The table below gives the mean nearest-neighbour distance and formation energy for 20 crystals that contain lead. All values were obtained from PBE calculations carried out in VASP. These results do not indicate whether each crystal can be prepared, and some of the structures exist only on paper.

```
crystal,structure,mean nearest-neighbour distance (Å),formation energy (eV/atom)
TaAuPb2O6,Fm-3m,2.19,-1.288
BaZrGa2Pb2,Amm2,2.98,-0.242
Pb4TeS3,Cc,3.02,-0.486
ZrTiPb2O6,P4mm,2.07,-2.404
SnPbSbN,P3m1,2.45,0.199
BaRuSnPbO6,I-4,2.17,-1.517
ZnPb2Te3,I4/mmm,2.92,-0.269
ZnPb,R-3m,3.04,0.178
BaZrSnPbO6,P4mm,2.21,-2.335
YPt2Pb2,I4/mmm,2.88,-0.231
ScNb2AlPb4O12,Amm2,2.05,-2.239
HgPbO3,R32,2.24,-0.570
SnPb4S5,I4/mmm,2.96,-0.527
GaPd5Pb,R3m,2.65,-0.289
ZrAl2PbO6,P4/mmm,2.00,-2.517
Si16Ge2SnPb,Pm,2.39,0.117
ZrTi2PbS6,P4/mmm,2.54,-0.770
Ge4Sn3Pb,Amm2,2.70,0.088
SiSn2Pb,Pmm2,2.75,0.225
BaPb3S2O10,Cm,1.81,-1.673
```

The formation energy and the mean nearest-neighbour distance are positively correlated: where the formation energy is higher, the mean nearest-neighbour distance is usually larger too. Comparing SnPbSbN and Pb4TeS3 shows a deviation from this behaviour, since SnPbSbN combines a higher formation energy (0.199 eV/atom against −0.486 eV/atom) with a mean nearest-neighbour distance that is smaller (2.45 Å against 3.02 Å). The largest mean nearest-neighbour distance in the table belongs to ZnPb (3.04 Å) and the smallest mean nearest-neighbour distance to BaPb3S2O10 (1.81 Å).